**Table of distance to the site's neighbours and substitution energy: point defects in crystals that contain oxygen**

Each of the 9 point defects in crystals that contain oxygen below was calculated with SevenNet-l3i5 in SevenNet, and the table gives the resulting distance to the site's neighbours and substitution energy.

| crystal | crystal structure | defect | mean distance to neighbours (Å) | substitution energy (eV) |
|---|---|---|---|---|
| CaSnO3 | cubic perovskite | Sr-doped, cell of 40 atoms | 2.899 | -0.6 |
| MgZnO2 | I2_12_12_1 | Ga-doped, −1% biaxial strain in the (100) plane, cell of 32 atoms | 1.897 | -0.3 |
| NaScO2 | R-3m | Mg-doped, +4.5% biaxial strain in the (0001) plane, cell of 28 atoms | 2.286 | 0.8 |
| HfGeO4 | P6_3mc | Ga-doped, cell of 36 atoms | 1.840 | 1.3 |
| ScAlIn2O6 | R3 | Ti-doped, cell of 40 atoms | 2.030 | 1.3 |
| RhO2 | P4_2/mnm | N-doped, cell of 24 atoms | 1.944 | 3.2 |
| Mg3Zn2O5 | R-3m | N-doped, cell of 40 atoms | 2.103 | 4.3 |
| TiO2 | Fd-3m | Ga-doped, cell of 24 atoms | 1.831 | 4.9 |
| GeSn3O8 | Immm | P-doped, cell of 24 atoms | 2.314 | 5.1 |

In this table the substitution energy and the distance to the site's neighbours show no clear relation. Of the crystals in the table, P-doped GeSn3O8 has the highest substitution energy, 5.1 eV, and Sr-doped CaSnO3 the lowest, -0.6 eV. For these energies, the defects are taken as neutral and the atoms are exchanged with the pure elements.